Crystals of three elements and their density and volume per atom

For this table we took 10 crystals of three elements and ran B3LYP calculations in the unnamed code to get their density and volume per atom. The mean atomic mass in the table was not a calculated result. It followed directly from the formula.

<table>
<tr><th>crystal</th><th>structure</th><th>density (g/cm³)</th><th>volume per atom (Å³)</th><th>mean atomic mass (u)</th></tr>
<tr><td>ScAuO2</td><td>R-3m</td><td>7.969</td><td>14.269</td><td>68.5</td></tr>
<tr><td>LiScO2</td><td>R-3m</td><td>2.757</td><td>12.630</td><td>21.0</td></tr>
<tr><td>LiAlS2</td><td>I-42d</td><td>2.006</td><td>20.290</td><td>24.5</td></tr>
<tr><td>LuSiO</td><td>R-3m</td><td>7.215</td><td>16.804</td><td>73.0</td></tr>
<tr><td>CuScO2</td><td>R-3m</td><td>4.450</td><td>13.108</td><td>35.1</td></tr>
<tr><td>AlAuTe2</td><td>I-42d</td><td>6.288</td><td>31.633</td><td>119.8</td></tr>
<tr><td>InAuTe2</td><td>I-42d</td><td>6.649</td><td>35.401</td><td>141.7</td></tr>
<tr><td>ScAgO2</td><td>R-3m</td><td>5.385</td><td>14.247</td><td>46.2</td></tr>
<tr><td>LiGaS2</td><td>I-42d</td><td>2.823</td><td>20.700</td><td>35.2</td></tr>
<tr><td>ScAgS2</td><td>P3m1</td><td>4.093</td><td>22.001</td><td>54.2</td></tr>
</table>

There was a rough trend: a higher mean atomic mass tended to come with a higher density. AlAuTe2 and ScAuO2 were among the cases that broke the trend. With 119.8 u, AlAuTe2 had a mean atomic mass that was higher than the 68.5 u of ScAuO2, and still its density of 6.288 g/cm³ was lower than the 7.969 g/cm³ of ScAuO2. Although AlAuTe2 had the heavier atoms, it was the less dense of the two. Its volume per atom was 31.633 Å³, while that of ScAuO2 was 14.269 Å³, and that accounted for the difference. Looking down the density column, ScAuO2 came out on top with 7.969 g/cm³, while LiAlS2 was at the other end with 2.006 g/cm³.